Consider the 11 point defects in crystals that contain gallium in the table below, whose defect formation energy, outward shift of the neighbours and maximum atomic spin moment have been obtained from PBE calculations run in the unnamed plane-wave code.

| crystal | crystal structure | defect | defect formation energy (eV) | mean outward shift of neighbours (Å) | max. spin moment of an atom (μB) |
|---|---|---|---|---|---|
| Sc2GaN3 | P3m1 | Ga vacancy (site 1 of 2), cell of 35 atoms | 6.2 | 0.49 | 0.58 |
| GaB5As6 | Cm | As vacancy (site 4 of 6), cell of 35 atoms | 4.8 | 0.27 | 0.23 |
| Sc2AlGaO6 | R3 | Al vacancy, cell of 39 atoms | 11.3 | 0.25 | 0.35 |
| YGaIn2O6 | R3 | In vacancy (site 1 of 2), cell of 39 atoms | 8.1 | 0.23 | 0.46 |
| ScGaCu2O4 | P-3m1 | Ga vacancy, cell of 31 atoms | 6.1 | 0.19 | 0.22 |
| Be2Al3GaO8 | Pm | Al vacancy (site 1 of 3), cell of 41 atoms | 11.9 | 0.14 | 0.78 |
| AlGaIn2N4 | P3m1 | In vacancy (site 1 of 2), cell of 31 atoms | 5.7 | 0.13 | 0.56 |
| GaCuO2 | P6_3/mmc | Cu vacancy, cell of 31 atoms | 0.9 | 0.06 | 0.13 |
| GaIn4As5 | Imm2 | As-on-In antisite (site 2 of 2), cell of 30 atoms | 1.5 | -0.03 | 0.01 |
| Sc3Al2GaN6 | R3 | N vacancy (site 2 of 4), cell of 23 atoms | 4.1 | -0.05 | 0.08 |
| GaSe | – | Ga vacancy, sheet, cell of 63 atoms | 2.6 | -0.28 | 0.13 |

As a rule, though not without exceptions, a larger outward shift of the neighbours goes together with a larger maximum atomic spin moment in this table. A case that runs against it is the As vacancy in GaB5As6, whose outward shift of the neighbours of 0.27 Å exceeds the 0.14 Å of the Al vacancy in Be2Al3GaO8, while its maximum atomic spin moment of 0.23 μB is smaller than the value for the Al vacancy in Be2Al3GaO8, 0.78 μB. The outward shift of the neighbours ranges from -0.28 Å for the Ga vacancy in GaSe up to 0.49 Å for the Ga vacancy in Sc2GaN3.

In what follows the defects are neutral, and the energies assume that atoms are exchanged with the pure elements.